# Calculated electron mean free path at 300 K, Poisson's ratio and Debye temperature of crystals of two elements

This table presents the electron mean free path at 300 K, Poisson's ratio and Debye temperature of 8 crystals of two elements. The values were computed with PBEsol using the unnamed code.

```
crystal  structure  electron mean free path at 300 K (nm)  Poisson's ratio  elastic Debye temperature (K)
GaCo     CsCl type                                  28.32           0.3346                            420
MoC        WC type                                  23.25           0.2180                            825
MoP2          C2/m                                   7.64           0.2340                            618
Rh7Sn        Fm-3m                                   6.58           0.2799                            456
RhRu2    CdI2 type                                   6.18           0.2399                            559
V2Pd        P4/nmm                                   5.13           0.3774                            354
NbGe2       P6_222                                   4.13           0.2030                            493
Li5Zr2        R-3m                                   2.35           0.2843                            276
```

A higher Poisson's ratio is usually accompanied by a lower Debye temperature in this table. Not every crystal fits. MoP2 has a higher Poisson's ratio than NbGe2 (0.2340 against 0.2030), but a higher Debye temperature (618 K against 493 K).